Calculated shear modulus and elastic constant C13 of crystals of space group I4/mmm

This data set lists the shear modulus and elastic constant C13 of 12 crystals of space group I4/mmm. All values were calculated with SevenNet-l3i5+D3(BJ) in SevenNet.

| crystal | shear modulus (GPa) | C13 (GPa) |
|---|---|---|
| Zr4HfO10 | 93.9 | 134.28 |
| Li2MgSb2O7 | 69.3 | 58.02 |
| Sc4InN5 | 125.4 | 118.42 |
| Na2La2Si3O10 | 68.6 | 33.69 |
| Na5Cl4F | 12.4 | 10.55 |
| Sr4Sb2O | 20.0 | 25.48 |
| HgCl | 7.5 | 10.43 |
| Sc4AlN5 | 149.1 | 121.11 |
| Cs2SnI4Br2 | 4.7 | 9.52 |
| HgF | 7.2 | 44.82 |
| Cd3Br4F2 | 9.7 | 11.56 |
| HgBr | 8.3 | 10.80 |

The highest shear modulus in the table belongs to Sc4AlN5 (149.1 GPa), and the lowest to Cs2SnI4Br2 (4.7 GPa). As a rule, though not without exception, a higher shear modulus is accompanied by a higher elastic constant C13 in this set. The trend does not hold for Na5Cl4F and HgF. Although Na5Cl4F has the higher shear modulus of the two (12.4 GPa versus 7.2 GPa), its elastic constant C13 of 10.55 GPa is lower than that of HgF (44.82 GPa).